Crystals that contain osmium: volume per atom and density

The table below gathers 8 crystals that contain osmium and gives their volume per atom and density, all calculated with PBE in VASP.

| crystal | structure | volume per atom (Å³) | density (g/cm³) |
|---|---|---|---|
| NaOs | R-3m | 16.4 | 10.77 |
| Sr2Os | antifluorite | 31.8 | 6.35 |
| AuOs3 | P4/mmm | 15.6 | 20.37 |
| LaOs3 | P4mm | 17.8 | 16.52 |
| YTl2OsC6N6 | Fm-3m | 21.4 | 4.09 |
| ZrOsP3 | P4/mmm | 25.4 | 4.89 |
| InOs | WC type | 17.4 | 14.56 |
| Y2Os | antifluorite | 25.9 | 7.87 |

There is a general trend linking the two properties. Crystals whose volume per atom is larger mostly have a density that is lower. The trend does not always hold. Sr2Os has a larger volume per atom than YTl2OsC6N6 (31.8 Å³ against 21.4 Å³), yet its density is higher: 6.35 g/cm³ compared with 4.09 g/cm³. Although Sr2Os has the larger volume per atom, it is still denser than YTl2OsC6N6. The reason is simply that its atoms are heavier, with an average mass of 121.8 u compared with 52.8 u. The highest density in the table belongs to AuOs3, at 20.37 g/cm³, while YTl2OsC6N6 sits at the other end with 4.09 g/cm³.